# Computed data for crystals that contain gallium: formation energy, maximum zone-centre phonon frequency without LO shift and minimum optical phonon frequency

All values in the table were calculated with PBEsol in VASP and give the formation energy, maximum zone-centre phonon frequency without LO shift and minimum optical phonon frequency of 10 crystals that contain gallium.

| crystal | structure | formation energy (eV/atom) | max. phonon at Γ, no LO shift (cm⁻¹) | min. optical phonon at Γ (cm⁻¹) |
|---|---|---|---|---|
| Al2GaBi3 | Imm2 | 0.09 | 278.91 | 37.9 |
| Al2Ga2InSb5 | Imm2 | -0.10 | 325.02 | 38.0 |
| GaIn3Sb2AsP | Pmm2 | -0.11 | 298.27 | 38.5 |
| Ga4Sb3As | I-42m | -0.16 | 239.56 | 55.6 |
| Ga3As2N | I-4m2 | -0.16 | 434.65 | 63.9 |
| Ga5Sb2As2P | R3m | -0.20 | 342.29 | 35.7 |
| AlGa2In2As5 | Imm2 | -0.27 | 358.98 | 45.1 |
| GaInAu2S4 | I-42m | -0.32 | 325.74 | -36.1 |
| Ti2AlGa | Cmmm | -0.47 | 346.12 | 125.6 |
| Zn2Al3GaO8 | R-3m | -2.52 | 734.36 | 177.3 |

Crystals with a higher formation energy tend to have a lower maximum zone-centre phonon frequency without LO shift. One exception is Ga3As2N, whose formation energy (-0.16 eV/atom) is higher than that of GaInAu2S4 (-0.32 eV/atom) while its maximum zone-centre phonon frequency without LO shift (434.65 cm⁻¹) is higher than that of GaInAu2S4 (325.74 cm⁻¹). The formation energy ranges from -2.52 eV/atom for Zn2Al3GaO8 to 0.09 eV/atom for Al2GaBi3. Imaginary frequencies are listed as negative values. Their presence shows that the structure is unstable in the given form.